Calculated density of states near the Fermi level and volume per atom of crystals that contain hafnium

For 13 crystals that contain hafnium we collect here the density of states near the Fermi level and volume per atom, obtained from calculations with r2SCAN in GPAW. It should be kept in mind that the mean atomic mass follows from the formula alone and is not a computed result.

```
crystal              DOS within 0.2 eV of the Fermi level (states/eV per atom)  volume per atom (Å³)  mean atomic mass (u)
HfTiB4 (P6/mmm)                                                           0.12                   9.2                 44.93
HfVO4 (P4/mmm)                                                            0.13                   9.9                 48.90
ZrHf2CN2 (P-3m1)                                                          0.26                  12.1                 81.37
HfTiN2 (P-6m2)                                                            0.28                  10.6                 63.59
ZrHfSiN3 (P3m1)                                                           0.33                  10.5                 56.64
HfTiN (Cmmm)                                                              0.43                  13.9                 80.12
ZrHfCo4Si4 (P4/mmm)                                                       0.44                  13.3                 61.78
HfTiNb2Si4 (Pm)                                                           0.46                  15.6                 65.56
HfVW2Si4 (Pmm2)                                                           0.51                  15.2                 88.68
HfP2 (P6/mmm)                                                             0.57                  16.1                 80.15
HfTiV2Si4 (Pm)                                                            0.57                  14.6                 55.07
Hf5Cd (P-62m)                                                             0.67                  22.0                167.48
HfTa2NbMo4 (P4/mmm)                                                       0.96                  17.0                127.14
```

The volume per atom is largest for Hf5Cd (22.0 Å³) and smallest for HfTiB4 (9.2 Å³). As a rule, crystals with a higher density of states near the Fermi level also tend to have a larger volume per atom, though the tendency is not strict. A counterexample is provided by ZrHfSiN3 and ZrHf2CN2. With a density of states near the Fermi level of 0.33 states/eV per atom, ZrHfSiN3 lies above ZrHf2CN2 at 0.26 states/eV per atom, but its volume per atom, at 10.5 Å³, is smaller than the 12.1 Å³ found for ZrHf2CN2.